## Calculated work function, surface energy and mean nearest-neighbour distance for films with (001) faces that contain tellurium

For 14 films with (001) faces that contain tellurium, the work function, surface energy and mean nearest-neighbour distance were calculated with PBE using VASP, and the results are collected in the table below.

| crystal | crystal structure | film | work function (eV) | surface energy (J/m²) | mean nearest-neighbour distance (Å) |
|---|---|---|---|---|---|
| Ti3Te4(001) | C2/m | 12.4 Å | 4.70 | 0.83 | 2.675 |
| VCr2Te4(001) | C2/m | 6.1 Å | 4.74 | 0.67 | 2.561 |
| PdPtTe2(001) | C2/m | 13.6 Å | 4.82 | 0.59 | 2.593 |
| ReTeS(001) | F-43m | 5.1 Å | 4.74 | 0.50 | 2.469 |
| PtBiTe(001) | P2_13 | 13.5 Å | 4.31 | 0.38 | 2.749 |
| PdSbTe(001) | P2_13 | 10.0 Å | 4.52 | 0.37 | 2.685 |
| IrTe2(001) | Pa-3 | 13.1 Å | 4.51 | 0.37 | 2.644 |
| LaTe(001) | rock salt | 9.7 Å | 2.68 | 0.36 | 3.151 |
| PdTeSe(001) | C2/m | 11.5 Å | 5.07 | 0.36 | 2.580 |
| Ag2Te(001) | P2_1/c | 15.5 Å | 4.24 | 0.31 | 2.827 |
| PdTe2(001) | Pa-3 | 10.0 Å | 4.55 | 0.26 | 2.726 |
| MnTe2(001) | Pa-3 | 6.4 Å | 4.68 | 0.24 | 2.706 |
| Ga2In3Te3Se2(001) | C2/m | 13.5 Å | 4.23 | 0.23 | 2.758 |
| Te(001) | Pm-3m | 9.6 Å | 4.43 | 0.14 | 3.050 |

As a rule, though not without exceptions, the crystals with a larger work function are those with a smaller mean nearest-neighbour distance. MnTe2(001) and IrTe2(001) illustrate an exception: the work function of MnTe2(001) (4.68 eV) is larger than that of IrTe2(001) (4.51 eV), but the mean nearest-neighbour distance of MnTe2(001) (2.706 Å) is larger than that of IrTe2(001) (2.644 Å). At 5.07 eV, the work function of PdTeSe(001) exceeds that of every other entry, and at 2.68 eV, the work function of LaTe(001) is below all the rest.